Computed band gap and maximum atomic spin moment across crystals that contain cadmium

The following table gathers 11 crystals that contain cadmium, together with their band gap and maximum atomic spin moment as calculated at the r2SCAN level in GPAW 26.7.0.

| crystal | structure | band gap (eV) | max. spin moment of an atom (μB) |
|---|---|---|---|
| Mn2Cd2Te3Se | P3m1 | 0.00 | 4.34 |
| MnCdTe2 | P-3m1 | 0.00 | 4.31 |
| MnCdSe2 | Cm | 1.40 | 4.29 |
| MnCdTe2 | Cm | 1.69 | 4.28 |
| Cr4CdCoO8 | F-43m | 1.70 | 2.77 |
| CdCoC2O6 | R-3 | 1.53 | 2.64 |
| Cs4CdNi3F12 | R-3m | 2.99 | 1.77 |
| CdCo | P6/mmm | 0.00 | 1.70 |
| VCdO3 | Cmcm | 1.09 | 1.00 |
| CdCo2Ge | Heusler | 0.00 | 0.95 |
| Zn2CdCuO4 | P3m1 | 0.00 | 0.64 |

The maximum atomic spin moment is largest for Mn2Cd2Te3Se, at 4.34 μB, and smallest for Zn2CdCuO4, at 0.64 μB. The band gap and the maximum atomic spin moment do not appear to be related in any clear way for these crystals. Although the band gap of MnCdTe2 (Cm) (1.69 eV) is close to that of Cr4CdCoO8 (1.70 eV), the maximum atomic spin moment is 4.28 μB for MnCdTe2 (Cm) and 2.77 μB for Cr4CdCoO8.